This table collects calculated mean nearest-neighbour distance and density for 9 crystals of space group Fmm2 that contain sulfur. The method throughout is PET-OMAD-S, and the program is UPET 0.3.1.

```
crystal	mean nearest-neighbour distance (Å)	density (g/cm³)
CdCu2SnTe2S2	2.420	5.668
Si2Se3S	2.445	4.726
Zn2Cd2TeSeS2	2.450	5.255
Ge2Se3S	2.474	5.543
Ag3SBr	2.513	6.753
Hf3TiS4	2.536	9.149
Sn2Se3S	2.564	5.864
Pb2Se3S	2.581	7.450
Ga2Tl2TeSe2S	2.608	6.903
```

Broadly, the mean nearest-neighbour distance follows the density: a higher density mostly goes with a larger mean nearest-neighbour distance. Compare CdCu2SnTe2S2 with Zn2Cd2TeSeS2: the density of CdCu2SnTe2S2 is higher (5.668 g/cm³ against 5.255 g/cm³), while its mean nearest-neighbour distance is smaller (2.420 Å against 2.450 Å). This runs against the tendency. Not all crystals in this list are known to be makeable, and calculations like these cannot settle that. Some exist only on paper.